The table below gives maximum gap near the Fermi level and outward shift of the neighbours for 15 antimony vacancies, calculated with PBEsol using the unnamed code.

| crystal | crystal structure | defect | max. gap near the Fermi level (eV) | mean outward shift of neighbours (Å) |
|---|---|---|---|---|
| K2ZrSb2S6 | P-3 | Sb vacancy, cell of 32 atoms | 1.43 | 0.3 |
| NbSbO4 | Pna2_1 | Sb vacancy, cell of 47 atoms | 1.41 | 0.2 |
| Sb4Te3S3 | – | Sb vacancy (next to 5 S and 1 Te), sheet, cell of 19 atoms | 0.81 | 0.2 |
| SrSb2O6 | P-31m | Sb vacancy, cell of 26 atoms | 2.34 | 0.2 |
| BSb | zinc blende | Sb vacancy, cell of 31 atoms | 0.31 | 0.1 |
| Sr2GaSbO6 | I4/m | Sb vacancy, cell of 39 atoms | 2.33 | 0.1 |
| CdSbS2Br | C2/m | Sb vacancy, cell of 29 atoms | 1.22 | 0.1 |
| Ge2BiSbTe5 | P1 | Sb vacancy (site 2 of 2), cell of 35 atoms | 0.20 | 0.0 |
| Mg3Sb2 | P-3m1 | Sb vacancy, −1.5% biaxial strain in the (0001) plane, cell of 44 atoms | 0.33 | −0.1 |
| NaSb | P2_1/c | Sb vacancy (site 2 of 2), cell of 31 atoms | 0.26 | −0.1 |
| Al2Ga3Sb4As | Imm2 | Sb vacancy (site 1 of 4), cell of 49 atoms | 0.41 | −0.2 |
| Al3Sb2P | Imm2 | Sb vacancy, cell of 29 atoms | 0.49 | −0.3 |
| InAlSb2 | R3m | Sb vacancy (next to 1 Al and 3 In), cell of 27 atoms | 0.50 | −0.4 |
| In2SbP | P-4m2 | Sb vacancy, cell of 31 atoms | 0.25 | −0.5 |
| Al4GaSb5 | Imm2 | Sb vacancy (next to 3 Al and 1 Ga), cell of 49 atoms | 0.22 | −0.6 |

- The outward shift of the neighbours ranges from −0.6 Å for the Sb vacancy in Al4GaSb5 to 0.3 Å for the Sb vacancy in K2ZrSb2S6.
- As a rule, the outward shift of the neighbours is larger where the maximum gap near the Fermi level is larger. This is a tendency, not a strict law.
- The Sb vacancy in InAlSb2 and the Sb vacancy in Ge2BiSbTe5 go against this tendency. The Sb vacancy in InAlSb2 has the larger maximum gap near the Fermi level of the two (0.50 eV against 0.20 eV), yet its outward shift of the neighbours (−0.4 Å) is smaller than that of the Sb vacancy in Ge2BiSbTe5 (0.0 Å).
- Compare the Sb vacancy in Sr2GaSbO6 with the Sb vacancy in Sb4Te3S3 as well: the Sb vacancy in Sr2GaSbO6 has the larger maximum gap near the Fermi level of the two, 2.33 eV against 0.81 eV, and still its outward shift of the neighbours, 0.1 Å, is smaller than the 0.2 Å found for the Sb vacancy in Sb4Te3S3.
- The 4 crystals that contain aluminium have a mean outward shift of the neighbours of −0.4 Å. The others have a mean of 0.0 Å.